Calculated outward shift of the neighbours, maximum shift of a host atom and defect formation energy for antimony vacancies in crystals that contain arsenic

Calculated with PBE in the unnamed code, the outward shift of the neighbours, maximum shift of a host atom and defect formation energy of 7 antimony vacancies in crystals that contain arsenic are collected in the table below.

```
crystal      crystal structure                                                                  defect  mean outward shift of neighbours (Å)  max. shift of a host atom (Å)  defect formation energy (eV)
Ga2SbAs                  P-4m2                                            Sb vacancy, cell of 31 atoms                                 -0.49                           0.69                         2.317
Ga3InSb3As                Amm2                    Sb vacancy (next to 2 Ga and 2 In), cell of 31 atoms                                 -0.37                           0.76                         1.374
Al2SbAs                     Cm                              Sb vacancy (site 3 of 3), cell of 23 atoms                                 -0.22                           0.82                         2.990
Al2In2Sb3As                 Pm                              Sb vacancy (site 3 of 6), cell of 31 atoms                                 -0.18                           1.09                         2.537
Ga3SbAs2                  P3m1                                            Sb vacancy, cell of 23 atoms                                 -0.14                           0.63                         2.171
In3Sb2As                C222_1                              Sb vacancy (site 2 of 2), cell of 23 atoms                                 -0.06                           0.79                         1.928
GaIn2SbAs2               P-3m1  Sb vacancy, −0.8% biaxial strain in the (0001) plane, cell of 23 atoms                                  0.07                           0.09                         0.024
```

In most cases, the crystals whose maximum shift of a host atom is larger also have a higher defect formation energy. Against the tendency, the Sb vacancy in Ga3InSb3As has a larger maximum shift of a host atom than the Sb vacancy in Ga3SbAs2 (0.76 Å against 0.63 Å) and still a defect formation energy that is lower, 1.374 eV against 2.171 eV. Defect formation energy ranges from 0.024 eV for the Sb vacancy in GaIn2SbAs2 to 2.990 eV for the Sb vacancy in Al2SbAs.

All defects are taken as neutral, with energies referred to atoms exchanged with the pure elements.